### Crystals of two elements: volume per atom and density

Calculated values of the volume per atom and density for 11 crystals of two elements are collected in the table. The calculations used PBEsol in the unnamed code. The mean atomic mass is not a result of the calculations. It follows directly from the formula.

| crystal | volume per atom (Å³) | density (g/cm³) | mean atomic mass (u) |
|---|---|---|---|
| PtSb2 (fluorite) | 23.4 | 10.36 | 146 |
| ScAu (CsCl type) | 18.9 | 10.62 | 121 |
| SnBr2 (fluorite) | 30.8 | 5.00 | 93 |
| NbP (I4_1md) | 15.9 | 6.61 | 62 |
| HfSi7 (P-43m) | 21.9 | 3.56 | 47 |
| Nb3N5 (Cmcm) | 12.7 | 5.72 | 44 |
| NiSi (P1) | 11.5 | 6.29 | 43 |
| V5Si3 (I4/mcm) | 12.7 | 5.55 | 42 |
| Al3Cu2 (P-3m1) | 14.5 | 4.76 | 42 |
| Nb2O5 (C2/c) | 12.0 | 5.25 | 38 |
| Ti3O5 (C2/m) | 10.6 | 4.37 | 28 |

For the volume per atom, the extremes are SnBr2 at 30.8 Å³ and Ti3O5 at 10.6 Å³. In most cases, a crystal with a larger volume per atom also has a higher mean atomic mass. Against this tendency, V5Si3 has a larger volume per atom than NiSi (12.7 Å³ against 11.5 Å³) and still a lower mean atomic mass (42 u against 43 u).